# Longitudinal speed of sound and density of crystals of three elements

This brief collects calculated values of longitudinal speed of sound and density for 17 crystals of three elements. All calculations were done with EAM in LAMMPS.

```
crystal            longitudinal speed of sound (km/s)  density (g/cm³)
Co10Ag3Pd (Pm)                                  4.981              9.4
AgAuPd2 (C2/m)                                  3.970             13.7
Co2NiPt5 (I4/mmm)                               4.413             17.9
Cu3AgPt (Cm)                                    3.602             12.3
Fe2CoPd3 (Amm2)                                 4.742             10.2
Fe5Ni4Pt (Pmmm)                                 4.579             10.2
TaPt2W5 (P-4m2)                                 4.805             18.5
Fe2Co5Ni (P4/mmm)                               5.205              8.6
Co2Ni5Pt (I4/mmm)                               5.109             11.2
CoNi3Ag4 (R3m)                                  4.371              9.6
Fe3Ni4Pt (I4/mmm)                               4.756             11.0
Co9Ni2Pt (P4/mmm)                               5.047             10.3
CoCuPt2 (R3m)                                   4.110             16.1
CoCu2Ag (P4/mmm)                                4.299              9.1
Co2NiAg (P4mm)                                  4.659              9.2
Co2Cu4Ag (C2/m)                                 4.239              9.0
TiTaMo4 (Cmmm)                                  5.804             10.5
```

Among these crystals, TiTaMo4 has the highest longitudinal speed of sound (5.804 km/s) and Cu3AgPt the lowest (3.602 km/s). There is no clear connection between the longitudinal speed of sound and the density of these crystals. For TaPt2W5 and Fe3Ni4Pt, the longitudinal speed of sound is almost the same (4.805 km/s against 4.756 km/s), whereas the density differs clearly (18.5 g/cm³ against 11.0 g/cm³). On average, the longitudinal speed of sound is 4.062 km/s for the 4 crystals that contain copper, and 4.803 km/s for the rest.